Mean nearest-neighbour distance, density of states near the Fermi level and formation energy of crystals of space group Cm

I calculated the mean nearest-neighbour distance, density of states near the Fermi level and formation energy of 11 crystals of space group Cm with PBEsol, using VASP 6.6.1, and collect the results in the table below.

```
crystal     mean nearest-neighbour distance (Å)  DOS within 0.2 eV of the Fermi level (states/eV per atom)  formation energy (eV/atom)
ZrHf2TiN4                                2.1970                                                       0.36                       -1.95
VW3N5                                    2.0218                                                       0.44                       -0.60
Au3Sn2Sb2                                2.8397                                                       0.41                       -0.07
MoAsP                                    2.4467                                                       0.28                       -0.44
SiGe2Sn3                                 2.5296                                                       0.07                        0.08
Zn2Al5Cu3                                2.4770                                                       0.27                       -0.08
VW2CN2                                   2.1187                                                       0.34                       -0.70
Au4Pb2SbP3                               2.4308                                                       0.35                       -0.03
TaVH                                     1.8265                                                       0.62                       -0.18
Ta2Nb4C3                                 2.1778                                                       0.33                       -0.59
SiSnPb8                                  2.8513                                                       0.24                        0.33
```

I observe a general tendency for the mean nearest-neighbour distance to be larger in crystals whose formation energy is higher, with some exceptions. This does not hold for TaVH and ZrHf2TiN4. Although TaVH has the higher formation energy (-0.18 eV/atom against -1.95 eV/atom), its mean nearest-neighbour distance (1.8265 Å) is smaller than that of ZrHf2TiN4 (2.1970 Å). I also find the opposite behaviour for Au4Pb2SbP3 and Zn2Al5Cu3, where the higher formation energy belongs to Au4Pb2SbP3 (-0.03 eV/atom, compared with -0.08 eV/atom for Zn2Al5Cu3) but the mean nearest-neighbour distance of Au4Pb2SbP3, 2.4308 Å, is smaller than the 2.4770 Å obtained for Zn2Al5Cu3. The calculated formation energy is lowest for ZrHf2TiN4, with -1.95 eV/atom, and highest for SiSnPb8, with 0.33 eV/atom.